This log entry collects the elastic constant C13 and shear modulus of 13 crystals of space group P3m1, calculated at the PET-OMAD-S level in UPET 0.3.1. Some of these crystals exist only on paper, and the calculations here do not show which of them can be made.

```json
[
  {"crystal": "InCuAg2", "C13 (GPa)": 80, "shear modulus (GPa)": 26},
  {"crystal": "Al2Ga4P3N3", "C13 (GPa)": 69, "shear modulus (GPa)": 55},
  {"crystal": "AlIn2BiP2", "C13 (GPa)": 39, "shear modulus (GPa)": 15},
  {"crystal": "ZnBeHgTe3", "C13 (GPa)": 32, "shear modulus (GPa)": 18},
  {"crystal": "PdPtSbAs", "C13 (GPa)": 111, "shear modulus (GPa)": 18},
  {"crystal": "GaIn2P3", "C13 (GPa)": 39, "shear modulus (GPa)": 34},
  {"crystal": "MgCd2Se3", "C13 (GPa)": 36, "shear modulus (GPa)": 13},
  {"crystal": "In2B2Sb3P", "C13 (GPa)": 49, "shear modulus (GPa)": 29},
  {"crystal": "HfVWC3", "C13 (GPa)": 192, "shear modulus (GPa)": 177},
  {"crystal": "NbSi4C5", "C13 (GPa)": 116, "shear modulus (GPa)": 64},
  {"crystal": "TaGaC2", "C13 (GPa)": 103, "shear modulus (GPa)": 51},
  {"crystal": "GaInSbP3", "C13 (GPa)": 32, "shear modulus (GPa)": 14},
  {"crystal": "MgSnAs2", "C13 (GPa)": 25, "shear modulus (GPa)": 17}
]
```

Set side by side, elastic constant C13 and shear modulus mostly move in the same direction, a higher elastic constant C13 going with a higher shear modulus. Not every pair follows the tendency. The elastic constant C13 of PdPtSbAs is higher than that of GaIn2P3 (111 GPa versus 39 GPa), while its shear modulus of 18 GPa is lower than the 34 GPa of GaIn2P3.

Those that contain carbon, 3 in number, average a shear modulus of 97 GPa. For the other crystals the mean is 24 GPa. HfVWC3 has the highest shear modulus of the set, 177 GPa, while the lowest shear modulus is that of MgCd2Se3, 13 GPa.